The table below lists band gap, mean nearest-neighbour distance and effective hole mass for 9 crystals of space group Pm, calculated with PBE in the unnamed code. Band gaps calculated with PBE are usually smaller than measured ones. It should be kept in mind that calculations like these do not show which of the crystals can be made. Some have so far been described only on paper.

```
crystal        band gap (eV)  mean nearest-neighbour distance (Å)  hole mass (mₑ)
HfSi5N8                 2.87                               1.7613            1.19
KNaH2S2                 2.87                               1.8611            1.04
Mg2ZnCdSe4              1.49                               2.5510            0.38
Al7Ga2InP10             1.49                               2.3872            0.37
Mg3CdGe4O8              1.39                               1.9335            1.88
Ba4ZnCd3Se4O4           0.62                               2.3893            0.41
Zn7CdTeSe3S4            0.59                               2.4237            0.28
Zn6Be4Te6SeS3           0.53                               2.3704            0.28
V3Bi3N8                 0.34                               1.9423            0.93
```

Crystals with a larger effective hole mass tend to have a smaller mean nearest-neighbour distance, though not in every case. For Mg2ZnCdSe4 and Zn6Be4Te6SeS3 the order is different: Mg2ZnCdSe4 has the larger effective hole mass (0.38 mₑ versus 0.28 mₑ), while its mean nearest-neighbour distance (2.5510 Å) is larger than that of Zn6Be4Te6SeS3 (2.3704 Å). For the 4 entries that contain selenium, the mean effective hole mass is 0.34 mₑ. The remaining entries give 1.08 mₑ.